## Minimum direct gap, mean nearest-neighbour distance and effective electron mass for a set of crystals of space group Cm

This table contains minimum direct gap, mean nearest-neighbour distance and effective electron mass of 9 crystals of space group Cm. The values come from PBEsol calculations run in VASP 6.6.1.

| crystal | minimum direct gap (eV) | mean nearest-neighbour distance (Å) | electron mass (mₑ) |
|---|---|---|---|
| LaLu3Y2O9 | 3.8 | 2.2191 | 1.012 |
| ZnAl4CdO8 | 2.0 | 1.9118 | 0.345 |
| Mg4TeSeS2 | 1.9 | 2.5083 | 0.228 |
| Sc2GaN3 | 1.8 | 2.0195 | 0.619 |
| CaCu2SiSeS3 | 1.7 | 2.2565 | 0.301 |
| La4SeS3O4 | 1.7 | 2.3033 | 0.511 |
| Sc5AlN6 | 1.5 | 2.0713 | 0.407 |
| Y2AlGaP4 | 1.1 | 2.4473 | 0.177 |
| AlGa2In3N6 | 0.7 | 1.9939 | 0.097 |

In this table, mean nearest-neighbour distance and effective electron mass appear unrelated. Of all entries, Mg4TeSeS2 shows the largest mean nearest-neighbour distance (2.5083 Å) and ZnAl4CdO8 the smallest (1.9118 Å).